## Calculated density, maximum zone-centre phonon frequency without LO shift and minimum optical phonon frequency for crystals that contain phosphorus

Listed below are the density, maximum zone-centre phonon frequency without LO shift and minimum optical phonon frequency of 12 crystals that contain phosphorus. All values were calculated with r2SCAN using the unnamed plane-wave code.

| crystal | structure | density (g/cm³) | max. phonon at Γ, no LO shift (cm⁻¹) | min. optical phonon at Γ (cm⁻¹) |
|---|---|---|---|---|
| Mn2FeP6C6 | P-31m | 2.8 | 1414.33 | -588.2 |
| Li2PNO2 | Cmc2_1 | 2.6 | 1108.82 | 202.7 |
| AlGaPN | R3m | 3.8 | 559.64 | 132.7 |
| Al2PN | P-4m2 | 2.8 | 530.14 | 225.9 |
| AlGa2SbP2 | Imm2 | 4.2 | 408.89 | 74.7 |
| ZrCoP2 | P4/nmm | 6.2 | 390.91 | 94.2 |
| YNi2P2 | I4/mmm | 6.4 | 382.49 | 135.5 |
| GaInP2 | Pmn2_1 | 4.5 | 368.69 | 66.2 |
| ZnPbP2 | I-42d | 5.8 | 333.19 | 63.1 |
| In4AsP3 | Amm2 | 4.9 | 322.07 | 48.6 |
| In6Sb3As2P | P3m1 | 5.5 | 301.74 | 25.0 |
| GaIn3P4 | Cmmm | 5.6 | 290.24 | -48.9 |

Where the density is higher, the maximum zone-centre phonon frequency without LO shift is usually lower. An exception is ZrCoP2: its density is higher than that of In4AsP3 (6.2 g/cm³ against 4.9 g/cm³), yet its maximum zone-centre phonon frequency without LO shift is higher (390.91 cm⁻¹ against 322.07 cm⁻¹). In addition, YNi2P2 deviates from the tendency when compared with In6Sb3As2P. Its density is higher (6.4 g/cm³ compared with 5.5 g/cm³), whereas its maximum zone-centre phonon frequency without LO shift is higher than that of In6Sb3As2P (382.49 cm⁻¹ compared with 301.74 cm⁻¹). The highest density in the table is found for YNi2P2 (6.4 g/cm³), the lowest for Li2PNO2 (2.6 g/cm³).

Any phonon frequency shown as negative is to be read as imaginary. An imaginary frequency is taken to mean that the structure is not stable in this form.